The table lists the elastic constant C12, elastic constant C11 and mean nearest-neighbour distance of 16 crystals of the CsCl type, as calculated with optB88-vdW in CP2K 2026.2.

| crystal | C12 (GPa) | C11 (GPa) | mean nearest-neighbour distance (Å) |
|---|---|---|---|
| ZnNi | 153.49 | 137.88 | 2.51 |
| RuSi | 119.53 | 473.74 | 2.56 |
| TiRu | 121.40 | 418.63 | 2.66 |
| InNi | 103.91 | 142.82 | 2.74 |
| HfRu | 109.66 | 379.61 | 2.80 |
| ScPt | 123.32 | 183.25 | 2.85 |
| HfZn | 100.64 | 142.79 | 2.86 |
| ZrZn | 93.73 | 131.94 | 2.90 |
| CdAg | 72.01 | 74.25 | 2.95 |
| ScAg | 70.44 | 108.91 | 2.97 |
| InAu | 63.11 | 63.73 | 3.05 |
| YZn | 47.33 | 92.21 | 3.09 |
| YAl | 55.64 | 80.07 | 3.12 |
| YAg | 56.49 | 101.37 | 3.15 |
| YCd | 51.47 | 79.59 | 3.24 |
| YIn | 55.92 | 67.71 | 3.26 |

In most cases, the crystals with a higher elastic constant C12 are those with a smaller mean nearest-neighbour distance. An exception is found in YIn and YZn: although the elastic constant C12 of YIn is higher (55.92 GPa against 47.33 GPa), its mean nearest-neighbour distance is larger than that of YZn (3.26 Å against 3.09 Å). The mean nearest-neighbour distance ranges from 2.51 Å for ZnNi to 3.26 Å for YIn.